Listed here are elastic constant C12, mean nearest-neighbour distance, longitudinal speed of sound and density for 14 crystals of four elements. They were obtained from calculations with SevenNet at the SevenNet-l3i5 level.

| crystal | C12 (GPa) | mean nearest-neighbour distance (Å) | longitudinal speed of sound (km/s) | density (g/cm³) |
|---|---|---|---|---|
| MgAl4CdO8 (F-43m) | 154.50 | 1.96 | 8.146 | 4.3 |
| NaTi2BiO6 (P4/mmm) | 114.18 | 2.10 | 6.900 | 5.9 |
| TiTa3NbC5 (R3m) | 174.89 | 2.22 | 6.765 | 11.1 |
| Sc2ZnGeN4 (P-6m2) | 164.67 | 2.03 | 6.678 | 4.7 |
| ZnGa4CdO8 (F-43m) | 141.58 | 2.03 | 6.282 | 6.1 |
| Ti3Co3SiGe2 (P-6) | 111.04 | 2.43 | 5.854 | 6.8 |
| Ba2TiPbO6 (Fm-3m) | 88.07 | 2.20 | 5.830 | 7.0 |
| BaSc2Si2O8 (P-3) | 48.11 | 1.78 | 5.571 | 3.1 |
| TaNbAg2O6 (R3) | 111.66 | 2.04 | 4.536 | 7.7 |
| BeCd2Se2S (I-4m2) | 28.13 | 2.44 | 4.082 | 4.8 |
| AlInSbN (R3m) | 51.22 | 2.17 | 3.987 | 5.2 |
| Li2TaNbSe6 (R-3) | 23.58 | 2.60 | 3.744 | 5.8 |
| NiCu2AuSn4 (P3m1) | 76.71 | 2.61 | 3.474 | 9.0 |
| CoHgAsBr (P3m1) | 21.85 | 2.38 | 2.251 | 7.3 |

The highest elastic constant C12 in the table belongs to TiTa3NbC5 (174.89 GPa), the lowest to CoHgAsBr (21.85 GPa). The longitudinal speed of sound and the elastic constant C12 broadly rise together: a higher longitudinal speed of sound usually comes with a higher elastic constant C12. BeCd2Se2S and NiCu2AuSn4 do not follow this tendency. BeCd2Se2S has the higher longitudinal speed of sound (4.082 km/s against 3.474 km/s), but its elastic constant C12 (28.13 GPa) is lower than that of NiCu2AuSn4 (76.71 GPa).